Effective electron mass, mean nearest-neighbour distance and effective hole mass in crystals that contain cadmium

The table lists effective electron mass, mean nearest-neighbour distance and effective hole mass for 19 crystals that contain cadmium. All values were calculated with LDA in VASP.

```
crystal     structure  electron mass (mₑ)  mean nearest-neighbour distance (Å)  hole mass (mₑ)
Cd6TeSe5           R3                0.05                                 2.62           0.137
Cd4Te2SeS        Pmm2                0.05                                 2.61           0.119
MgCd2HgTe4         Pm                0.05                                 2.77           0.133
In2CdTe4          I-4                0.08                                 2.79           0.150
MgZnCd4Se6         Pm                0.08                                 2.53           0.206
MgZn4CdSe6       P3m1                0.10                                 2.45           0.334
Zn5CdSe3S3         Cm                0.12                                 2.36           0.320
CdZnS2           P3m1                0.14                                 2.36           0.397
Mg3Cd5S8           Pm                0.17                                 2.45           0.451
Mg3ZnCd4S8         Pm                0.17                                 2.41           0.462
Mg2Cd2SeS3       Pmm2                0.17                                 2.47           0.451
BeCdSeS          P3m1                0.19                                 2.22           0.446
BeCdSeS          Pmm2                0.19                                 2.25           0.333
ZnCdSn2O6          R3                0.19                                 2.05           2.367
MgZn2CdO4      I4/mmm                0.20                                 2.07           0.650
Al2Cd3SiO8         Cm                0.29                                 1.89           3.854
Mg4ZnCdO6        P2/m                0.31                                 2.09           1.028
TiCdN2          I-42d                0.65                                 1.99           0.875
Be3CdSe3S         R3m                0.69                                 2.22           0.468
```

2.79 Å for In2CdTe4 is the largest mean nearest-neighbour distance listed. The smallest is 1.89 Å, for Al2Cd3SiO8. Mostly, the effective electron mass is smaller in crystals whose mean nearest-neighbour distance is larger. The tendency does not always hold. For Be3CdSe3S, the mean nearest-neighbour distance is larger than for ZnCdSn2O6 (2.22 Å against 2.05 Å), and still its effective electron mass is larger (0.69 mₑ against 0.19 mₑ). Likewise, Mg3Cd5S8 does not follow the rule when set against Zn5CdSe3S3. Its mean nearest-neighbour distance is larger (2.45 Å against 2.36 Å), but its effective electron mass is larger (0.17 mₑ against 0.12 mₑ).